# Volume per atom and density of states near the Fermi level of crystals that contain gallium

For 10 crystals that contain gallium, volume per atom and density of states near the Fermi level were calculated with r2SCAN+SOC, using the unnamed plane-wave code. The table gives the results. Mean atomic mass is a property of the formula, not a result of these runs.

\begin{tabular}{lrrrr}
\hline
crystal & structure & volume per atom (Å³) & mean atomic mass (u) & DOS within 0.2 eV of the Fermi level (states/eV per atom) \\
\hline
Sc2GaC & P6\_3/mmc & 17.248 & 43 & 0.57 \\
Ga3BAs3N & Cm & 17.588 & 57 & 0.05 \\
GaCo & CsCl type & 11.499 & 64 & 0.62 \\
Nb2GaC & P6\_3/mmc & 14.445 & 67 & 0.42 \\
BaGa3Cu & I4mm & 21.267 & 82 & 0.39 \\
LaGaGe & I4\_1md & 23.409 & 94 & 0.32 \\
GaSb & rock salt & 23.681 & 96 & 0.48 \\
SrGa3Pt & I4mm & 20.416 & 98 & 0.39 \\
La3GaO & Pm-3m & 25.129 & 100 & 0.60 \\
BaGa3Pt & I4mm & 21.793 & 108 & 0.46 \\
\hline
\end{tabular}

Across these crystals, density of states near the Fermi level does not follow volume per atom in any clear way. Sc2GaC and Ga3BAs3N have nearly the same volume per atom, 17.248 Å³ and 17.588 Å³. Their density of states near the Fermi level differs clearly: 0.57 states/eV per atom against 0.05 states/eV per atom.